# Values of band gaps across crystals that contain phosphorus

For 9 crystals that contain phosphorus, the band gaps were calculated with PBE using FLEUR and are given below. All structures had been relaxed with PBEsol prior to these calculations. Unlike the other columns, the mean atomic mass comes directly from the formula, not from the calculations. Measured band gaps are typically larger than those obtained with PBE.

```
crystal,band gap (eV),mean atomic mass (u)
Ga4Bi2SbP (I-42m),0.00,106.2
AlBP2 (R3m),0.47,24.9
MoP (WC type),0.00,63.5
Al3In5AsP7 (Cm),1.27,59.2
Al3AsP2 (P3m1),1.34,36.3
LiMgP (half-Heusler),1.52,20.7
GaP (wurtzite),1.40,50.3
Ga2InAsP2 (P3m1),0.73,65.2
Al6P5N (P31m),1.52,27.6
```

A higher mean atomic mass mostly goes with a smaller band gap. Compared with AlBP2, GaP has a higher mean atomic mass, 50.3 u against 24.9 u, and nevertheless a larger band gap, 1.40 eV against 0.47 eV.